Here we look at 13 crystals of three elements. For each one, the table gives the volume per atom and elastic constant C44 as calculated with PET-OMat-S using UPET 0.3.1.

| crystal | volume per atom (Å³) | C44 (GPa) |
|---|---|---|
| AlGaBi2 (P3m1) | 33.817 | 17 |
| LaTlSe2 (R-3m) | 32.722 | 20 |
| CsLiCl2 (P4/nmm) | 29.529 | 5 |
| ZrTaSi2 (P4/mmm) | 18.224 | 25 |
| CuSiP2 (I-42d) | 18.041 | 23 |
| TaW2Mo (P4/mmm) | 16.515 | 84 |
| Ta8Si7C (Fm-3m) | 16.500 | 27 |
| NiAgRh2 (I4/mmm) | 14.212 | 84 |
| Ga2NiPt (P4/mmm) | 13.873 | 48 |
| NiRuGe2 (P4/mmm) | 13.546 | 26 |
| ZrTa2N3 (P-6) | 12.094 | 171 |
| Ti2Si3C5 (P3m1) | 11.586 | 59 |
| HfMoN2 (P3m1) | 11.076 | 172 |

The largest volume per atom belongs to AlGaBi2, at 33.817 Å³. At the other end sits HfMoN2, whose volume per atom of 11.076 Å³ is the smallest in the table. Next, compare volume per atom and elastic constant C44. In this table, a larger volume per atom usually goes along with a lower elastic constant C44. Looking closely, TaW2Mo and NiRuGe2 do not fit the pattern. The volume per atom is 16.515 Å³ for TaW2Mo and 13.546 Å³ for NiRuGe2, while the elastic constant C44 is 84 GPa for TaW2Mo and 26 GPa for NiRuGe2, so the elastic constant C44 of TaW2Mo is higher.